# Effective electron mass and band gap calculated for crystals that contain oxygen

The 12 crystals that contain oxygen in the table below were treated with PBEsol in GPAW 26.7.0, and their calculated effective electron mass and band gap are listed. Structural relaxation had been performed separately, using r2SCAN, before the properties were calculated. The mean atomic mass given in the table is derived from the composition alone and is not a result of the calculations. Whether all of these crystals can be prepared is not something the present calculations can decide, and several exist only on paper.

```
crystal     structure  mean atomic mass (u)  electron mass (mₑ)  band gap (eV)
Si3CO8           Fmm2                    19                 1.1            6.3
Si3GeO8            P3                    24                 1.4            5.1
ZrHfO4           P2_1                    56                 1.4            3.7
ZrGeO4           P2_1                    38                 0.5            3.2
MgCdW2O8           P2                    53                 2.2            2.9
Hf3SiO8          Immm                    58                 0.8            2.5
Ba4SnPbO8        Cmmm                    72                 0.4            1.8
SrZrAl2O6      P4/mmm                    33                 0.6            1.7
BaSrCu4O4       I-4m2                    54                 0.4            1.6
Mg2GeSn2O8       C2/m                    37                 0.3            1.6
Mg2Zn3O5         Imm2                    32                 0.2            1.4
SiGeSn2O8        Immm                    39                 0.2            1.3
```

A larger effective electron mass is, on the whole, accompanied by a larger band gap. This tendency is not without exceptions. MgCdW2O8 has a larger effective electron mass than Si3CO8 (2.2 mₑ against 1.1 mₑ), yet its band gap is smaller (2.9 eV against 6.3 eV). The same holds for Hf3SiO8 relative to ZrGeO4. Although the effective electron mass of Hf3SiO8 (0.8 mₑ) is larger than that of ZrGeO4 (0.5 mₑ), the band gap of Hf3SiO8 (2.5 eV) is smaller than that of ZrGeO4 (3.2 eV). Crystals that contain tin, of which there are 3, show a mean band gap of 1.6 eV, against 3.2 eV for the rest of the table. At 6.3 eV, the band gap of Si3CO8 is the largest in the set. The smallest value, 1.3 eV, belongs to SiGeSn2O8.